## Calculated band gap and electron affinity of films with (11-20) faces

Below are 9 films with (11-20) faces with their band gap and electron affinity, each calculated in VASP using PBE.

| crystal | crystal structure | film | band gap (eV) | electron affinity (eV) |
|---|---|---|---|---|
| BaCO3(11-20) | R3m | 8.1 Å | 3.8 | 1.2 |
| HfAl2CdO6(11-20) | P-3m1 | 3.4 Å | 2.8 | 3.6 |
| ZnCdTe2(11-20) | R3m | 6.8 Å | 1.6 | 3.7 |
| Sc2SeC(11-20) | P3m1 | 7.6 Å | 1.2 | 2.6 |
| GaIn2Sb2As(11-20) | P3m1 | 4.5 Å | 1.1 | 3.8 |
| Al2Ga3As5(11-20) | R3m | 8.1 Å | 1.1 | 4.0 |
| AlGa3SbAs3(11-20) | P3m1 | 6.2 Å | 0.6 | 4.5 |
| GeSn2C(11-20) | R3m | 4.0 Å | 0.5 | 4.0 |
| Si3PbC4(11-20) | P3m1 | 6.5 Å | 0.4 | 4.0 |

At the top in band gap stands BaCO3(11-20) with 3.8 eV, at the bottom Si3PbC4(11-20) with 0.4 eV. Crystals with a larger band gap tend to have a smaller electron affinity. Exceptions exist, among them AlGa3SbAs3(11-20) and Si3PbC4(11-20). The band gap of AlGa3SbAs3(11-20) is larger (0.6 eV versus 0.4 eV), while its electron affinity is larger (4.5 eV versus 4.0 eV).